Computed electronic permittivities across crystals of space group P3m1

We report the electronic permittivities of 9 crystals of space group P3m1, calculated at the r2SCAN level with the unnamed plane-wave code. The geometries used here come from earlier relaxations with PBE. The mean atomic mass comes from the formula alone and needs no calculation.

```
crystal,electronic relative permittivity,mean atomic mass (u)
Cs3KPt2C4,6.2,87.6
CsTlSnF6,2.2,63.3
YScInN3,8.3,48.5
AlGa5N6,5.3,38.3
GaAlN2,4.8,31.2
MgZnO2,3.5,30.4
TiSiC2,11.3,25.0
ScAlN2,5.3,25.0
AlBN2,4.6,16.5
```

The electronic permittivity is highest for TiSiC2 (11.3) and lowest for CsTlSnF6 (2.2). No clear trend links the electronic permittivity to the mean atomic mass within this table.